### Crystals that contain hafnium and their calculated formation energy, Fermi velocity and volume per atom

The formation energy, Fermi velocity and volume per atom of the 6 crystals that contain hafnium in the following table are calculated values, obtained with PBEsol as implemented in GPAW 26.7.0.

```
crystal         formation energy (eV/atom)  mean Fermi velocity (×10⁵ m/s)  volume per atom (Å³)
HfTiCN (P3m1)                      −1.2202                             4.1                 10.84
HfNbCN (P-6m2)                     −0.9640                             6.0                 13.26
HfMoSiN (R3m)                      −0.6537                             3.1                 13.76
HfWB (P3m1)                        −0.2218                             3.3                 14.46
LiZr2Hf (Pmm2)                      0.2531                             2.4                 20.92
HfTa3 (P-6m2)                       0.2955                             3.6                 18.85
```

Among the entries, LiZr2Hf has the largest volume per atom at 20.92 Å³, while HfTiCN has the smallest, at 10.84 Å³. There is a general tendency for the volume per atom to be larger in crystals whose formation energy is higher. The tendency does not hold for every pair. HfTa3 has the higher formation energy (0.2955 eV/atom against 0.2531 eV/atom for LiZr2Hf), yet its volume per atom of 18.85 Å³ is smaller than that of LiZr2Hf, at 20.92 Å³. Averaged over the 3 entries that contain nitrogen, the volume per atom is 12.62 Å³, compared with 18.08 Å³ for the rest.